### The density, minimum direct gap and volume per atom of crystals that contain iodine

Below you will find 12 crystals that contain iodine, each with its density, minimum direct gap and volume per atom. These numbers were calculated, not measured: the method is rev-vdW-DF2, and the program is VASP.

| crystal | structure | density (g/cm³) | minimum direct gap (eV) | volume per atom (Å³) |
|---|---|---|---|---|
| GeBi2As2I2 | R-3m | 7.01 | 0.17 | 30.266 |
| GeBi2P2I2 | R-3m | 6.69 | 0.20 | 28.601 |
| GeBi2Sb2I2 | R-3m | 6.99 | 0.30 | 33.541 |
| SnI4 | P-43m | 4.65 | 0.49 | 44.739 |
| TiAsI | P3m1 | 5.48 | 0.72 | 25.225 |
| TeI | Aea2 | 5.66 | 0.76 | 37.360 |
| SrPbSbI | R3m | 5.92 | 1.34 | 38.108 |
| PI3 | P6_3 | 4.45 | 1.82 | 38.447 |
| GeI2 | R-3m | 5.03 | 1.93 | 35.919 |
| CdSnI4 | C2/m | 5.32 | 2.07 | 38.430 |
| CdPbI4 | P2/m | 5.84 | 2.34 | 39.219 |
| ZrI4 | P-43m | 4.28 | 2.62 | 46.425 |

Crystals with a larger volume per atom mostly have a larger minimum direct gap as well. SnI4 and GeI2 go against this. With 44.739 Å³, SnI4 has the larger volume per atom (for GeI2 it is 35.919 Å³), but the minimum direct gap of SnI4, 0.49 eV, is smaller than that of GeI2, 1.93 eV.

Averaged over the 3 crystals that contain bismuth, the minimum direct gap is 0.22 eV. Over all the others, it is 1.57 eV. Of all the crystals in the table, ZrI4 has the largest minimum direct gap, 2.62 eV, and GeBi2As2I2 has the smallest, 0.17 eV. Look at the series GeBi2P2I2 0.20 eV, GeBi2As2I2 0.17 eV, GeBi2Sb2I2 0.30 eV. Only one element is swapped, each time for the next one down its group, yet the minimum direct gap does not move in one direction throughout.